The table lists the electron affinity and minimum direct gap of 8 films with (001) faces, calculated with RPBE in SIESTA 5.4.2. Geometries come from a prior relaxation with PBEsol.

```
crystal	crystal structure	film	electron affinity (eV)	minimum direct gap (eV)
HfO2(001)	rutile	9.6 Å	1.5	4.1
ZrHfO4(001)	P2/c	7.9 Å	2.0	3.4
LiAlO2(001)	P4_12_12	11.0 Å	2.2	4.0
Si3Ge2(001)	C2/m	10.6 Å, H-capped	3.4	1.4
Al4SiO8(001)	C2/m	22.1 Å	3.7	2.7
KBrO4(001)	I4_1/a	6.5 Å	3.7	3.4
Ta3N5(001)	Cmcm	5.1 Å	4.0	0.8
GeSnO4(001)	P2_1/c	4.9 Å	6.0	1.2
```

Ranked by minimum direct gap, the crystals largely fall in the reverse order in electron affinity, but the match is not exact. One exception is KBrO4(001) compared with Si3Ge2(001). Its minimum direct gap of 3.4 eV exceeds the 1.4 eV of Si3Ge2(001), while its electron affinity of 3.7 eV is larger than the 3.4 eV of Si3Ge2(001).